## Young's modulus and Poisson's ratio calculated for crystals of space group P1

For 12 crystals of space group P1, the Young's modulus and Poisson's ratio were obtained from SevenNet-l3i5+D3(BJ) calculations carried out in SevenNet, and the results are compiled below.

```
crystal         Young's modulus (GPa)  Poisson's ratio
Al3InP2O10                        170            0.229
YTaBr7F                            12            0.339
ZrNb2Si3O12                        37            0.332
BaSr3Sn4O8                         61            0.283
Al5GaIn2Sb4As4                     38            0.386
Mg4Si3GeN8                        245            0.263
AlInPO5                           101            0.244
YTaBr3Cl5                          13            0.315
AlIn3P2O10                         98            0.249
YTaBr7Cl                           14            0.308
Ge3SnSe4S4                         22            0.296
Hf3TiSe8                           72            0.320
```

A higher Poisson's ratio is generally accompanied by a lower Young's modulus, although the trend is not strict. An exception is provided by Al5GaIn2Sb4As4 and YTaBr3Cl5: Al5GaIn2Sb4As4 has the higher Poisson's ratio (0.386 against 0.315), yet its Young's modulus is higher (38 GPa against 13 GPa). Among the crystals listed, Al5GaIn2Sb4As4 exhibits the highest Poisson's ratio, at 0.386, while Al3InP2O10 exhibits the lowest, at 0.229.